Crystals of space group C2: formation energy, effective hole mass and band gap

Calculations with PBE, run in CP2K 2026.2, supplied the formation energy, effective hole mass and band gap of the 14 crystals of space group C2 collected in the table below. It is common for PBE to give band gaps that are smaller than measured values.

| crystal | formation energy (eV/atom) | hole mass (mₑ) | band gap (eV) |
|---|---|---|---|
| Si11Sn | 0.053 | 0.209 | 0.57 |
| Al3GaIn2Sb6 | -0.164 | 0.056 | 0.31 |
| Al2Ag2TeSe3 | -0.548 | 0.310 | 0.99 |
| Au2AsPO8 | -1.006 | 2.454 | 1.72 |
| YScAl3GaN6 | -1.139 | 0.492 | 1.76 |
| SiGeS2O2 | -1.222 | 1.292 | 2.38 |
| Ge2CO6 | -1.242 | 3.916 | 3.36 |
| SiGeSn2O8 | -1.605 | 3.805 | 2.54 |
| CdSi2SnO7 | -2.076 | 1.857 | 2.41 |
| LiTaNbAgO6 | -2.268 | 2.418 | 2.37 |
| Na2AlGaSi4O12 | -2.552 | 4.250 | 4.53 |
| SrHfAl6O12 | -2.949 | 3.078 | 3.39 |
| Zr3Hf3Ge2O16 | -3.020 | 1.947 | 4.15 |
| Y2TaNbO8 | -3.243 | 1.831 | 3.62 |

In most cases, the crystals with the larger band gap turn out to be the ones with the lower formation energy. Not every crystal follows suit. Although Ge2CO6 exceeds LiTaNbAgO6 in band gap, with 3.36 eV against 2.37 eV, its formation energy of -1.242 eV/atom is higher than that of LiTaNbAgO6, which is -2.268 eV/atom. Another counterexample comes from Na2AlGaSi4O12 and Y2TaNbO8. Although Na2AlGaSi4O12 has a larger band gap (4.53 eV versus 3.62 eV), its formation energy is higher than that of Y2TaNbO8, at -2.552 eV/atom against -3.243 eV/atom.